### Survey of change in volume per atom and distance to the site's neighbours across point defects in crystals that contain magnesium

Listed below are the change in volume per atom and distance to the site's neighbours of 9 point defects in crystals that contain magnesium, as obtained from calculations at the PBEsol+D3 level with SIESTA.

| crystal | crystal structure | defect | change in volume (%) | mean distance to neighbours (Å) |
|---|---|---|---|---|
| MgZn4O5 | I-4m2 | 12.5% Al | 0.04 | 1.81 |
| MgBr2 | CdI2 type | 25% In, −0.5% biaxial strain in the (0001) plane | 2.11 | 2.83 |
| MgCdSeS | R3m | 14.3% Br | 2.30 | 2.78 |
| MgZnO2 | Pmn2_1 | 25% Al, +2% biaxial strain in the (001) plane | 0.92 | 1.83 |
| Mg3Se2S | P-3m1 | 8.33% Al | −0.18 | 2.66 |
| MgHgS2 | P3m1 | 11.1% Ga | −0.29 | 2.34 |
| Mg2AsI | P3m1 | 25% Te, −0.75% biaxial strain in the (0001) plane | 0.93 | 2.77 |
| Mg2IBr3 | P3m1 | 25% S | −2.75 | 2.51 |
| MgCdSe2 | P6_3mc | 6.25% Br | 2.23 | 2.80 |

For most pairs of crystals in the table, the one with the larger change in volume per atom also has the larger distance to the site's neighbours. MgZn4O5 with 12.5% Al and Mg2IBr3 with 25% S go against this tendency. MgZn4O5 with 12.5% Al has the larger change in volume per atom of the two (0.04 % against −2.75 %). Yet its distance to the site's neighbours is smaller: 1.81 Å against 2.51 Å.